**Computed energy above the bulk and band gap for sheets that contain oxygen**

Below are 12 sheets that contain oxygen with their energy above the bulk and band gap, each calculated with PBE+D3(BJ) using VASP 6.6.1.

| crystal | form | energy above the bulk (J/m²) | band gap (eV) |
|---|---|---|---|
| CoSO | 3 layers | 0.63 | 0.000 |
| MgH2O2 | 5 layers | 0.62 | 3.372 |
| NaBH4O4 | 2 layers | 0.58 | 4.657 |
| Ti2CO2 | 2 layers | 0.57 | 1.026 |
| ZrMoTeO8 | single layer | 0.49 | 3.276 |
| TaNbMo2O11 | 2 layers | 0.48 | 2.345 |
| SnPbO2 | 5 layers | 0.48 | 0.706 |
| TaVO5 | single layer | 0.42 | 1.900 |
| AgNO2 | 3 layers | 0.40 | 0.727 |
| CoO2 | 2 layers | 0.34 | 0.000 |
| IO3 | 2 layers | 0.31 | 1.843 |
| MnC2O6 | 2 layers | 0.10 | 1.695 |

Sorting the crystals by energy above the bulk does not put them in any recognizable order of band gap.